This table holds the calculated minimum direct gap and surface energy of 10 films that contain strontium. The calculations were done in VASP at the r2SCAN level.

| crystal | crystal structure | film | minimum direct gap (eV) | surface energy (J/m²) |
|---|---|---|---|---|
| Sr2SeS(110) | P4/mmm | 6.2 Å | 3.09 | 0.4 |
| SrHBr(100) | P4/nmm | 10.5 Å | 4.26 | 0.5 |
| Sr3P4(010) | Fdd2 | 12.9 Å | 1.13 | 0.6 |
| SrTe(110) | rock salt | 11.9 Å | 1.80 | 0.7 |
| SrZn2P2(11-20) | P-3m1 | 8.1 Å | 1.61 | 0.7 |
| SrCaOsH6(110) | F-43m | 5.2 Å | 2.47 | 0.7 |
| BaSrO2(11-20) | P-6m2 | 7.3 Å | 1.35 | 0.8 |
| SrAlSnH(11-20) | P3m1 | 4.5 Å | 1.10 | 0.8 |
| SrAgAs(11-20) | P6_3/mmc | 8.9 Å | 0.47 | 0.9 |
| Sr2Ca2BiSbO(100) | I4mm | 9.5 Å | 0.30 | 0.9 |

Crystals with a larger minimum direct gap mostly have a lower surface energy. This does not hold for SrTe(110) and Sr3P4(010). The minimum direct gap of SrTe(110) is larger (1.80 eV against 1.13 eV), but its surface energy of 0.7 J/m² is higher than the 0.6 J/m² of Sr3P4(010).